# Crystals that contain yttrium compared by volume per atom, bulk modulus, Grüneisen parameter and entropy at 298 K

Calculated values of volume per atom, bulk modulus, Grüneisen parameter and entropy at 298 K are tabulated for 7 crystals that contain yttrium. The method is PET-OMAD-S and the program UPET 0.3.1.

| crystal | volume per atom (Å³) | bulk modulus (GPa) | Grüneisen parameter at 300 K | entropy at 298 K (J/(K·mol of atoms)) |
|---|---|---|---|---|
| YCu5 (P6/mmm) | 14.29 | 112.96 | 1.5 | 35.6 |
| LuYNi2Sb2 (P-4m2) | 20.22 | 101.03 | 1.8 | 35.8 |
| LuY3Ni4Sb4 (P-43m) | 20.39 | 97.28 | 1.7 | 35.1 |
| YTaSe4 (P2/c) | 24.18 | 64.60 | 1.1 | 38.8 |
| YIn3 (Cu3Au type) | 23.75 | 59.86 | 2.2 | 44.4 |
| LiYSe2 (R-3m) | 22.22 | 42.73 | 2.2 | 35.3 |
| KYSe2 (R-3m) | 28.09 | 39.23 | 1.4 | 39.1 |

The bulk modulus ranges from 39.23 GPa for KYSe2 to 112.96 GPa for YCu5. Where the volume per atom is larger, the bulk modulus is mostly lower. Compare YTaSe4 with LiYSe2: the volume per atom is 24.18 Å³ and 22.22 Å³ respectively, so YTaSe4 has the larger volume per atom, yet its bulk modulus is higher (64.60 GPa against 42.73 GPa). Splitting the table, the 3 crystals that contain selenium average 48.85 GPa in bulk modulus, while the others average 92.78 GPa.